### Computed lattice parameter b and lattice parameter a for a set of crystals of space group P-1 that contain sulfur

For 9 crystals of space group P-1 that contain sulfur, the lattice parameter b and lattice parameter a were calculated with rev-vdW-DF2. The program used was VASP. The table below shows the results.

| crystal | b (Å) | a (Å) |
|---|---|---|
| NbS3 | 6.746 | 4.9707 |
| Ge4Se3S | 5.830 | 5.8284 |
| Sb6Te3Se4S2 | 7.128 | 7.1277 |
| Hg4Se3S | 7.829 | 7.8122 |
| PbSnS2 | 5.946 | 5.9403 |
| Bi6Te3Se4S2 | 7.332 | 7.3307 |
| PdPtSe2S2 | 5.707 | 5.6021 |
| Bi4Sb2Te3Se4S2 | 7.266 | 7.2489 |
| Sn3Se2S4 | 6.486 | 6.4861 |

- In general, the lattice parameter a is larger where the lattice parameter b is larger, although there are exceptions.
- The tendency does not hold for NbS3 and Ge4Se3S. For NbS3, the lattice parameter b is 6.746 Å and the lattice parameter a is 4.9707 Å. For Ge4Se3S, they are 5.830 Å and 5.8284 Å. So NbS3 has the larger lattice parameter b but the smaller lattice parameter a.
- The largest lattice parameter a in the table belongs to Hg4Se3S (7.8122 Å), and the smallest to NbS3 (4.9707 Å).